# Crystals of three elements: calculated effective electron mass and Poisson's ratio

In the table that follows, each of 15 crystals of three elements is listed with its effective electron mass and Poisson's ratio, as calculated in VASP 6.6.1 with LDA.

| crystal | structure | electron mass (mₑ) | Poisson's ratio |
|---|---|---|---|
| MgSnO3 | R-3 | 0.30 | 0.2848 |
| BiPS4 | I-4 | 0.57 | 0.3825 |
| AlAgO2 | R-3m | 0.32 | 0.3367 |
| MgZnSe2 | P3m1 | 0.13 | 0.3478 |
| YInN2 | P3m1 | 0.12 | 0.3666 |
| GaIn2P3 | Imm2 | 0.07 | 0.2794 |
| LiAgS | Cmcm | 0.34 | 0.3277 |
| Al4AsP3 | Amm2 | 0.30 | 0.2751 |
| Al2AsP | R3m | 0.31 | 0.2733 |
| MoAsBr | R3m | 0.42 | 0.2281 |
| Cd2TeSe | P-4m2 | 0.04 | 0.3647 |
| Si2SeS3 | P-3m1 | 0.36 | 0.2164 |
| BaSnO3 | cubic perovskite | 0.17 | 0.2424 |
| RbYTe2 | R-3m | 0.43 | 0.2558 |
| HfPtGe | half-Heusler | 1.02 | 0.3289 |

If we compare the Poisson's ratio with the effective electron mass, no clear pattern emerges from these crystals. The Poisson's ratio ranges from 0.2164 for Si2SeS3 up to 0.3825 for BiPS4. Among the crystals, 3 contain arsenic. Their mean Poisson's ratio is 0.2588, against 0.3111 for the others. Although the Poisson's ratio of LiAgS (0.3277) is close to that of HfPtGe (0.3289), the two crystals differ clearly in effective electron mass, with 0.34 mₑ and 1.02 mₑ.